Calculations with LDA, performed in VASP 6.6.1, provide the density, density of states near the Fermi level and formation energy of the 7 crystals of space group C2/m tabulated below.

\begin{tabular}{lrrr}
\hline
crystal & density (g/cm³) & DOS within 0.2 eV of the Fermi level (states/eV per atom) & formation energy (eV/atom) \\
\hline
BaHfH6 & 7.35 & 0.0 & -0.441 \\
CoGeTe2 & 7.95 & 0.7 & 0.019 \\
TaMo7 & 11.52 & 0.6 & -0.067 \\
Na6ZnSn2 & 3.13 & 0.1 & -0.176 \\
ZnNiPt2 & 16.09 & 0.9 & -0.262 \\
Mn2Fe3 & 9.39 & 1.6 & -0.076 \\
Ge3Pb & 6.62 & 0.1 & 0.194 \\
\hline
\end{tabular}

Of all crystals listed, Mn2Fe3 shows the highest density of states near the Fermi level (1.6 states/eV per atom). At the other end of the range stands BaHfH6, with 0.0 states/eV per atom. The density and the density of states near the Fermi level show a broad tendency to go together. Crystals with a higher density mostly also have a higher density of states near the Fermi level. A counterexample is provided by BaHfH6 and Na6ZnSn2. The former has the higher density, 7.35 g/cm³ as opposed to 3.13 g/cm³, but the lower density of states near the Fermi level, 0.0 states/eV per atom as opposed to 0.1 states/eV per atom.